### Calculated mean nearest-neighbour distance and surface energy for films with (11-20) faces

Below are the mean nearest-neighbour distance and surface energy of 13 films with (11-20) faces, all calculated with PET-OMat-S in UPET 0.3.1.

```
crystal,crystal structure,film,mean nearest-neighbour distance (Å),surface energy (J/m²)
CdPb3S4(11-20),R-3m,10.2 Å,2.677,0.3
NiPdTeSe(11-20),P3m1,4.0 Å,2.439,0.3
Si3C(11-20),R3m,3.4 Å,1.915,0.7
AlGa2As3(11-20),P3m1,8.0 Å,2.465,0.6
Ta2Nb2CN3(11-20),P3m1,4.5 Å,2.103,2.7
AlInAs2(11-20),R3m,8.3 Å,2.514,0.5
GaAlN2(11-20),R3m,4.7 Å,1.849,2.1
MgZnO2(11-20),R-3m,4.6 Å,2.038,1.8
CoCu(11-20),WC type,6.1 Å,2.378,2.0
MgZn2CdS4(11-20),P3m1,7.8 Å,2.359,0.3
CdHgS2(11-20),R3m,6.2 Å,2.502,0.3
ZnCuSeS(11-20),P3m1,3.8 Å,2.240,0.3
InAuTe2(11-20),P3m1,4.6 Å,2.694,0.1
```

In terms of surface energy, the range runs from 0.1 J/m² for InAuTe2(11-20) up to 2.7 J/m² for Ta2Nb2CN3(11-20). There is a tendency for a larger mean nearest-neighbour distance to come with a lower surface energy. AlGa2As3(11-20) and ZnCuSeS(11-20) go the other way. The mean nearest-neighbour distance is 2.465 Å for AlGa2As3(11-20) and 2.240 Å for ZnCuSeS(11-20), so larger for AlGa2As3(11-20), but the surface energy of AlGa2As3(11-20) is higher, 0.6 J/m² against 0.3 J/m².